**Fermi velocity and density of states near the Fermi level across crystals of the NiAs type**

For 10 crystals of the NiAs type we have calculated the Fermi velocity and density of states near the Fermi level with LAK, and the runs were done in VASP. The results are tabulated below. Before these calculations, all structures were relaxed with r2SCAN. The mean atomic mass is not a calculated result. It follows directly from the formula.

| crystal | mean Fermi velocity (×10⁵ m/s) | DOS within 0.2 eV of the Fermi level (states/eV per atom) | mean atomic mass (u) |
|---|---|---|---|
| CoBi | 4.505 | 0.789 | 134.0 |
| PtGe | 9.104 | 0.385 | 133.9 |
| PdGe | 9.205 | 0.360 | 89.5 |
| PtPb | 8.602 | 0.459 | 201.1 |
| CoSi | 5.560 | 0.499 | 43.5 |
| CoP | 5.337 | 0.507 | 45.0 |
| PtSb | 8.125 | 0.413 | 158.4 |
| CoAs | 5.048 | 0.590 | 66.9 |
| CoSb | 5.388 | 0.606 | 90.3 |
| AuSn | 11.842 | 0.306 | 157.8 |

For Fermi velocity, the extremes are AuSn at 11.842 ×10⁵ m/s and CoBi at 4.505 ×10⁵ m/s, the former being the highest and the latter the lowest in the set. By and large, the Fermi velocity falls as the density of states near the Fermi level rises. Crystals whose density of states near the Fermi level is higher tend to have a Fermi velocity that is lower. It does not hold for PtPb against PtSb: density of states near the Fermi level 0.459 states/eV per atom against 0.413 states/eV per atom, but Fermi velocity 8.602 ×10⁵ m/s against 8.125 ×10⁵ m/s, so the Fermi velocity of PtPb is higher. In the series CoP 5.337 ×10⁵ m/s, CoAs 5.048 ×10⁵ m/s, CoSb 5.388 ×10⁵ m/s, CoBi 4.505 ×10⁵ m/s, only one element is swapped for the next one down its group, and the Fermi velocity does not move in one direction all the way. Of the crystals listed, 5 contain cobalt. Their mean Fermi velocity is 5.168 ×10⁵ m/s, whilst the others come to 9.376 ×10⁵ m/s.